Below are LDA values of lattice parameters a for 9 crystals of the CsCl type, obtained with the unnamed plane-wave code. The column of mean atomic mass follows directly from each formula.

```
crystal  a (Å)  mean atomic mass (u)
AlNi      2.83                    43
GaNi      2.84                    64
CaO       2.85                    28
BaO       3.24                    77
GdRh      3.37                   130
TlCl      3.69                   120
TlBr      3.84                   142
SrTe      3.96                   108
TlI       4.06                   166
```

Extremes of lattice parameter a: TlI at 4.06 Å and AlNi at 2.83 Å. A larger lattice parameter a tends to go with a higher mean atomic mass. Compared with GdRh, SrTe has a larger lattice parameter a, 3.96 Å against 3.37 Å, but a lower mean atomic mass, 108 u against 130 u. With only one element changing down its group, the lattice parameter a climbs throughout: TlCl 3.69 Å, TlBr 3.84 Å, TlI 4.06 Å.